Computed effective electron masses of crystals of four elements

The table below covers 9 crystals of four elements. Its columns give the effective electron masses. None of these values was measured. They come from PBE calculations in CP2K. We did not relax the structures with the same method. That step was done with PBEsol. The mean atomic mass is not a calculated result. It follows from the formula.

| crystal | structure | mean atomic mass (u) | electron mass (mₑ) |
|---|---|---|---|
| ZrHfPb2O6 | Fm-3m | 78 | 0.261 |
| Sc2GaInSe6 | R3 | 75 | 0.442 |
| TaNb2BiO10 | P-4 | 53 | 0.457 |
| Sc2ZrPbO6 | P2_1/c | 48 | 0.575 |
| Sc2FeBiO6 | Cm | 45 | 5.087 |
| Al8SbAs3P4 | R3m | 43 | 0.277 |
| ScIn3Si4O14 | C2 | 33 | 0.417 |
| Si3Ge2SnN8 | Pm | 33 | 0.366 |
| AlGaB2O6 | R-3 | 21 | 0.802 |

Knowing the mean atomic mass of a crystal in this table does not tell you much about its effective electron mass. The effective electron mass spans a range from 0.261 mₑ for ZrHfPb2O6 to 5.087 mₑ for Sc2FeBiO6.